Calculation of band gap, shear modulus and elastic constant C33 for crystals that contain oxygen

This table contains 7 crystals that contain oxygen. Their band gap, shear modulus and elastic constant C33 were computed in SIESTA with vdW-DF-C09. The mean atomic mass in the table is not a result of the calculations but follows from the formula.

```
crystal	band gap (eV)	mean atomic mass (u)	shear modulus (GPa)	C33 (GPa)
CdH2O2 (P-3m1)	1.5	29.28	27.8	71.86
NiH2O2 (P-3m1)	0.8	18.54	49.7	102.73
La2O3 (P-3m1)	3.8	65.16	52.4	141.53
In2O3 (P-3m1)	0.5	55.53	38.4	148.91
HfO2 (I4_1/amd)	4.3	70.16	46.2	228.24
Sr2SiO4 (I4/mmm)	4.2	38.19	87.2	263.27
SiO2 (I4_1/amd)	5.8	20.03	149.8	338.85
```

A tendency is seen for the elastic constant C33 to rise with the shear modulus: a higher shear modulus mostly goes with a higher elastic constant C33. This tendency is not followed by NiH2O2 and In2O3. Although NiH2O2 has the higher shear modulus (49.7 GPa, compared with 38.4 GPa for In2O3), its elastic constant C33 of 102.73 GPa is lower than the 148.91 GPa of In2O3. The lowest shear modulus was calculated for CdH2O2 and the highest for SiO2, with values of 27.8 GPa and 149.8 GPa respectively.